Table of point defects in crystals that contain oxygen with change in volume per atom, gap between filled and empty levels and distance to the site's neighbours

Here we collect change in volume per atom, gap between filled and empty levels and distance to the site's neighbours of 8 point defects in crystals that contain oxygen, each value calculated with r2SCAN using the unnamed code.

| crystal | crystal structure | defect | change in volume (%) | gap between filled and empty levels (eV) | mean distance to neighbours (Å) |
|---|---|---|---|---|---|
| RbReO4 | I4_1/a | Tc-doped, cell of 48 atoms | -0.1 | 4.1 | 1.72 |
| BaTiO3 | R3m | Cs-doped, cell of 35 atoms | 1.6 | 0.0 | 2.94 |
| LaAlO3 | R-3c | Lu-doped, cell of 40 atoms | -0.8 | 4.7 | 2.64 |
| Mg2ZnCdO4 | P3m1 | N-doped, cell of 32 atoms | -0.3 | 0.0 | 2.01 |
| MgZn2O3 | P3m1 | Ag-doped, cell of 48 atoms | 1.2 | 0.0 | 2.20 |
| SrTiO3 | cubic perovskite | P-doped, cell of 40 atoms | -2.4 | 0.0 | 1.76 |
| LaNbO4 | I4_1/a | 10% Ce | -0.3 | 1.0 | 2.49 |
| Ta2O5 | Pmmn | 25% Zr | 3.4 | 0.0 | 2.09 |

The change in volume per atom does not follow the distance to the site's neighbours in any clear way here. For the distance to the site's neighbours, Cs-doped BaTiO3 leads the table with 2.94 Å, and Tc-doped RbReO4 comes last with 1.72 Å.